Computed band gaps in crystals of two elements

For 8 crystals of two elements I calculated the band gaps with LDA, using ABINIT. The results are in the table. All structures had been relaxed with PBE first, and the calculations here were done on those. The mean atomic mass was not a result of the calculations but followed from the formula.

```
crystal          band gap (eV)  mean atomic mass (u)
TiO2 (Pnma)               2.90                 26.62
SnC (wurtzite)            0.86                 65.36
ZrN (NiAs type)           0.00                 52.62
Au2O3 (Fdd2)              0.74                 88.39
ZrO2 (P2_1/c)             3.52                 41.07
HfB2 (P6/mmm)             0.00                 66.70
Ge3Pb (P3m1)              0.00                106.27
SiC7 (P3m1)               1.25                 14.02
```

For the 3 crystals that contain oxygen, the band gap averaged 2.39 eV, compared with 0.42 eV for the remaining ones. Crystals with a higher mean atomic mass mostly had a smaller band gap. This did not hold for Au2O3 compared with ZrN. With a higher mean atomic mass of 88.39 u against 52.62 u, Au2O3 still had a larger band gap, 0.74 eV against 0.00 eV. ZrO2 and SiC7 broke the trend as well: ZrO2 had the higher mean atomic mass (41.07 u against 14.02 u), yet its band gap was larger than that of SiC7 (3.52 eV against 1.25 eV). The band gaps here were from LDA, which usually underestimates them compared with measurement.